# Band gap and mean nearest-neighbour distance for a set of crystals that contain rubidium

For 8 crystals that contain rubidium we computed the band gap and mean nearest-neighbour distance at the PBEsol level in GPAW 26.7.0. The results are given in the following table.

```json
[
  {"crystal": "Rb2SbBr6", "structure": "Fm-3m", "band gap (eV)": 0.00, "mean nearest-neighbour distance (Å)": 2.9163},
  {"crystal": "RbO", "structure": "zinc blende", "band gap (eV)": 0.00, "mean nearest-neighbour distance (Å)": 2.6875},
  {"crystal": "RbBaInP2", "structure": "P-4m2", "band gap (eV)": 0.00, "mean nearest-neighbour distance (Å)": 3.0365},
  {"crystal": "RbZn4As3", "structure": "P4/mmm", "band gap (eV)": 0.00, "mean nearest-neighbour distance (Å)": 2.6426},
  {"crystal": "Rb5PCl2", "structure": "P4/mmm", "band gap (eV)": 0.63, "mean nearest-neighbour distance (Å)": 3.2049},
  {"crystal": "Rb3LiGe4", "structure": "Pnma", "band gap (eV)": 0.98, "mean nearest-neighbour distance (Å)": 2.9482},
  {"crystal": "Rb3Ag3As2", "structure": "R-3m", "band gap (eV)": 1.26, "mean nearest-neighbour distance (Å)": 2.9213},
  {"crystal": "RbNaTa2O6", "structure": "P4/mmm", "band gap (eV)": 2.10, "mean nearest-neighbour distance (Å)": 2.1488}
]
```

Comparing the mean nearest-neighbour distance with the band gap across the table shows no clear pattern. With mean nearest-neighbour distances of 2.9163 Å and 2.9213 Å, Rb2SbBr6 and Rb3Ag3As2 are almost level, but the band gap separates them clearly: 0.00 eV against 1.26 eV.